This table collects calculated band gap, effective electron mass and volume per atom for 8 crystals of four elements, obtained with r2SCAN in VASP. The mean atomic mass is not a calculated result but follows from the formula.

| crystal | structure | mean atomic mass (u) | band gap (eV) | electron mass (mₑ) | volume per atom (Å³) |
|---|---|---|---|---|---|
| GaIn5As3P3 | P3m1 | 80 | 0.373 | 0.05 | 26.137 |
| Mg2ZnCd5O8 | Pm | 50 | 0.634 | 0.17 | 14.575 |
| AlGaCu2Te4 | I-4 | 92 | 0.964 | 0.23 | 27.375 |
| ScGa2InN4 | P2/m | 44 | 1.280 | 0.26 | 10.744 |
| K2SnPbO4 | P-6m2 | 59 | 1.342 | 0.65 | 19.975 |
| MgCdSi2As4 | I-4 | 62 | 1.578 | 0.23 | 23.648 |
| RbHf2GaO6 | P4/mmm | 61 | 2.194 | 0.48 | 14.408 |
| ZnAl4CdO8 | F-43m | 30 | 3.924 | 0.35 | 10.003 |

Crystals with a larger effective electron mass mostly have a larger band gap as well, though not without exception. Against this tendency, K2SnPbO4 combines a larger effective electron mass than ZnAl4CdO8 (0.65 mₑ against 0.35 mₑ) with a band gap that is smaller (1.342 eV against 3.924 eV). The mean band gap is 2.023 eV among the 4 crystals that contain oxygen and 1.049 eV among the others. The band gap ranges from 0.373 eV for GaIn5As3P3 to 3.924 eV for ZnAl4CdO8.